Crystals that contain silicon and their calculated densities of states near the Fermi level

For 6 crystals that contain silicon, the densities of states near the Fermi level were calculated with rSCAN using Quantum ESPRESSO 7.5, and the results are collected in the table below. Prior to these calculations, the crystal structures were relaxed with PBE. The mean atomic mass requires no calculation. It is obtained from the formula of each crystal.

```
crystal,DOS within 0.2 eV of the Fermi level (states/eV per atom),mean atomic mass (u)
Ni2Pt2IrSi4 (P3m1),0.405,90.2
CoNi2Pt2Si4 (P3m1),0.457,75.4
Ta2NbVSi4 (Pmmm),0.487,77.3
Hf2NbVSi4 (Pmmm),0.520,76.6
Ti2NbVSi4 (Pmmm),0.532,44.0
Zr2NbVSi4 (Pmmm),0.553,54.8
```

A tendency can be observed for the mean atomic mass to be lower in crystals whose density of states near the Fermi level is higher, though not without exceptions. Ta2NbVSi4 departs from this tendency: its density of states near the Fermi level is higher than that of CoNi2Pt2Si4 (0.487 states/eV per atom against 0.457 states/eV per atom), yet its mean atomic mass is higher (77.3 u against 75.4 u). The density of states near the Fermi level ranges from 0.405 states/eV per atom for Ni2Pt2IrSi4 to 0.553 states/eV per atom for Zr2NbVSi4. It should be borne in mind that these calculations cannot show whether every crystal considered here can be made. Some are known only as hypothetical structures.